**Summary of formation energy and band gap for crystals that contain barium**

For 8 crystals that contain barium, the formation energy and band gap were calculated in Quantum ESPRESSO 7.5 with LDA, and the table collects the results. Unlike the other columns, the mean atomic mass was fixed by the formula alone.

| crystal | formation energy (eV/atom) | mean atomic mass (u) | band gap (eV) |
|---|---|---|---|
| Ba2Ca2HfTi3O12 (P-4) | −3.55 | 43.44 | 2.04 |
| BaCaRu2O6 (I-42m) | −2.13 | 47.55 | 0.00 |
| Ba2ZrTiO6 (Fm-3m) | −3.60 | 50.97 | 2.38 |
| BaNaZrBiO6 (F-43m) | −2.49 | 55.65 | 1.55 |
| BaTiS3 (Amm2) | −1.83 | 56.28 | 0.00 |
| Ba3Fe2O6 (I4/mmm) | −2.38 | 56.33 | 0.00 |
| Ba2HfPbO6 (P4/mmm) | −2.88 | 75.63 | 0.62 |
| BaSrPt2As2 (P-3m1) | −1.00 | 127.49 | 0.00 |

- BaSrPt2As2 had the highest formation energy, −1.00 eV/atom, and Ba2ZrTiO6 the lowest, −3.60 eV/atom.
- Crystals with a higher formation energy mostly had a smaller band gap.
- One exception was BaNaZrBiO6: its formation energy was higher than that of Ba2HfPbO6 (−2.49 eV/atom against −2.88 eV/atom), yet its band gap was larger (1.55 eV against 0.62 eV).
- Averaged over the 3 crystals that contain titanium, the formation energy was −2.99 eV/atom, compared with −2.18 eV/atom for the others.

The calculations gave no answer on whether each of these crystals can be made. Some have been described only on paper.